Below are maximum gap near the Fermi level and maximum atomic spin moment of 8 point defects in crystals that contain oxygen. None of the values is measured. They were computed in SIESTA with vdW-DF-C09. Before these calculations, each structure was relaxed with PBEsol.

```
crystal    crystal structure                                      defect  max. gap near the Fermi level (eV)  max. spin moment of an atom (μB)
SiO2                  P3_221                   B-doped, cell of 27 atoms                                5.60                             0.213
Mg3CdO4                 Amm2                  Ag-doped, cell of 32 atoms                                1.14                             0.355
YAgO2               P6_3/mmc                   N-doped, cell of 32 atoms                                2.24                             0.521
CaZnO2                  P3m1                  Cu-doped, cell of 48 atoms                                1.00                             0.544
MgTiB2O6                 R-3                 B vacancy, cell of 39 atoms                                2.57                             0.563
ScAlCu2O4               P2/m         Cu-on-Al antisite, cell of 32 atoms                                1.79                             0.648
ZrHfGe2O8                I-4  Ge vacancy (site 1 of 2), cell of 23 atoms                                3.26                             0.708
SrLaAlO4                I4mm                   N-doped, cell of 35 atoms                                2.27                             0.780
```

No crystal here exceeds B-doped SiO2 in maximum gap near the Fermi level, at 5.60 eV. None falls below Cu-doped CaZnO2, at 1.00 eV. The maximum gap near the Fermi level and the maximum atomic spin moment show no clear relation in this table. N-doped YAgO2 and N-doped SrLaAlO4 match closely in maximum gap near the Fermi level (2.24 eV, 2.27 eV). They part clearly in maximum atomic spin moment (0.521 μB, 0.780 μB).